### Crystals of two elements compared by volume per atom, density and band gap

The volume per atom, density and band gap of 15 crystals of two elements were calculated with HSE06+D3, using VASP, and are collected in the table. Unlike the other columns, the mean atomic mass comes directly from the formula.

| crystal | structure | volume per atom (Å³) | mean atomic mass (u) | density (g/cm³) | band gap (eV) |
|---|---|---|---|---|---|
| HgF | I4/mmm | 19.221 | 109.79 | 9.485 | 2.506 |
| MoSe2 | P6_3/mmc | 20.110 | 84.63 | 6.988 | 1.433 |
| Sb2Te3 | P-3m1 | 33.079 | 125.26 | 6.288 | 0.620 |
| In2Se3 | P-3m1 | 26.134 | 93.31 | 5.929 | 0.759 |
| HfS3 | P2_1/m | 20.576 | 68.67 | 5.542 | 1.929 |
| GaSe | R3m | 25.031 | 74.35 | 4.932 | 1.893 |
| GaSe | R-3m | 25.165 | 74.35 | 4.906 | 1.760 |
| AsSe2 | C2 | 27.559 | 77.62 | 4.677 | 1.909 |
| InS | R-3m | 27.055 | 73.44 | 4.507 | 1.726 |
| SnS2 | P6_3mc | 23.376 | 60.94 | 4.329 | 2.354 |
| GeI3 | R-3 | 46.638 | 113.33 | 4.035 | 2.893 |
| GaS | R-3m | 22.100 | 50.89 | 3.824 | 2.585 |
| TiS2 | CdI2 type | 19.251 | 37.33 | 3.220 | 0.564 |
| GeCl3 | R-3 | 33.041 | 44.75 | 2.249 | 4.879 |
| P2S3 | P2_1/c | 24.002 | 31.63 | 2.188 | 3.309 |

Where the density is higher, the mean atomic mass is mostly higher too. Compare HfS3 with GeI3: the density is 5.542 g/cm³ and 4.035 g/cm³ respectively, so HfS3 has the higher density, yet its mean atomic mass is lower (68.67 u against 113.33 u). GeI3 has heavier atoms than HfS3, yet it is less dense. The reason is the volume per atom, which is 46.638 Å³ for GeI3 and only 20.576 Å³ for HfS3.